**Table of band gaps for crystals that contain hydrogen**

Below you'll find 10 crystals that contain hydrogen with their band gaps. These are calculated values. The method was HSE06, run in Quantum ESPRESSO 7.5. The structures were not relaxed with the method used here. That step was done with PBEsol. The mean atomic mass is simply taken from the composition.

| crystal | structure | mean atomic mass (u) | band gap (eV) |
|---|---|---|---|
| Ba2HN | P-3m1 | 72 | 2.4 |
| Ba2RuH6 | Fm-3m | 42 | 3.1 |
| BaCaFeH6 | F-43m | 27 | 3.2 |
| LaAlH6 | R-3m | 21 | 3.4 |
| AgHF2 | R-3m | 37 | 3.5 |
| Sr2RuH6 | Fm-3m | 31 | 3.6 |
| BaH2 | Pnma | 46 | 3.7 |
| Ca2RuH6 | Fm-3m | 21 | 3.9 |
| Mg2RuH6 | Fm-3m | 17 | 4.4 |
| CaCdB4H16 | Cmm2 | 10 | 6.2 |

For band gap, CaCdB4H16 is at the top with 6.2 eV. Ba2HN is at the bottom with 2.4 eV. Crystals with a larger band gap mostly have a lower mean atomic mass. It is a tendency, not a strict rule.

BaH2 and BaCaFeH6 go against this. BaH2 has the larger band gap, 3.7 eV against 3.2 eV. Yet its mean atomic mass is higher, 46 u against 27 u. The mean band gap is 3.1 eV for the 4 crystals that contain barium. It is 4.2 eV for all others. In the series Mg2RuH6 4.4 eV, Ca2RuH6 3.9 eV, Sr2RuH6 3.6 eV, Ba2RuH6 3.1 eV, one element moves down its group. Each step lowers the band gap.